**Calculated formation energy and minimum direct gap for crystals of four elements**

This table covers 16 crystals of four elements. It shows formation energy and minimum direct gap. Each value is a PBEsol result from GPAW.

| crystal | structure | formation energy (eV/atom) | minimum direct gap (eV) |
|---|---|---|---|
| K3NaSe2O6 | P-3 | -1.50 | 4.6 |
| LaScHf2O7 | C2 | -3.42 | 4.3 |
| Ba2LaTaO6 | R-3 | -3.14 | 3.8 |
| KYSi2O6 | I-42m | -2.69 | 3.7 |
| Cs4MgAs2Cl12 | R-3m | -1.57 | 3.1 |
| Y4HfTi3O14 | R-3m | -3.47 | 2.9 |
| SiGeSnO6 | P2 | -1.86 | 2.9 |
| HfTiPb2O6 | Fm-3m | -2.43 | 2.4 |
| Mg2SnH2O5 | Imm2 | -1.81 | 2.4 |
| Sr2TaBiO6 | Amm2 | -2.44 | 1.6 |
| Al2CdTe2Se2 | C2 | -0.58 | 1.5 |
| Ca8Bi3AsO2 | Amm2 | -1.61 | 1.2 |
| MgCd2HgTe4 | Pm | -0.43 | 0.6 |
| Y2ScInN4 | P4mm | -1.36 | 0.3 |
| ZrHf2TiSe8 | I-42m | -1.01 | 0.3 |
| Bi3SbTe4Se2 | Cm | -0.23 | 0.2 |

As a rule, a higher formation energy goes with a smaller minimum direct gap. Some crystals may not follow it. One exception is K3NaSe2O6 compared with Sr2TaBiO6. The formation energy of K3NaSe2O6 is higher (-1.50 eV/atom against -2.44 eV/atom). Its minimum direct gap, 4.6 eV, is still larger than the 1.6 eV of Sr2TaBiO6. Formation energy spans from -3.47 eV/atom for Y4HfTi3O14 to -0.23 eV/atom for Bi3SbTe4Se2. So Bi3SbTe4Se2 has the highest formation energy and Y4HfTi3O14 the lowest formation energy.